Maximum atomic spin moments of crystals of space group P6_3/mmc

We calculated maximum atomic spin moments for 8 crystals of space group P6_3/mmc with optB86b-vdW, using VASP. The table gives the results. Structural relaxation preceded these calculations and was done with PBEsol. The mean atomic mass is not a calculated result but follows from the formula.

| crystal | mean atomic mass (u) | max. spin moment of an atom (μB) |
|---|---|---|
| MnCoSn | 77.5 | 2.889 |
| MnCoGe | 62.2 | 2.481 |
| Fe3Sn | 71.6 | 2.193 |
| MnCoSi | 47.3 | 2.122 |
| Fe3Ge | 60.0 | 2.079 |
| Fe3Si | 48.9 | 1.551 |
| TiCo2 | 55.2 | 0.274 |
| TaCo2 | 99.6 | 0.004 |

There is no evident relation between the maximum atomic spin moment and the mean atomic mass among the crystals listed. The maximum atomic spin moment is largest for MnCoSn, at 2.889 μB, and smallest for TaCo2, at 0.004 μB. Averaged over the 3 crystals that contain manganese, the maximum atomic spin moment is 2.497 μB. For the rest it is 1.220 μB. Along Fe3Si 1.551 μB, Fe3Ge 2.079 μB, Fe3Sn 2.193 μB, where only one element changes down its group, the maximum atomic spin moment rises at each step.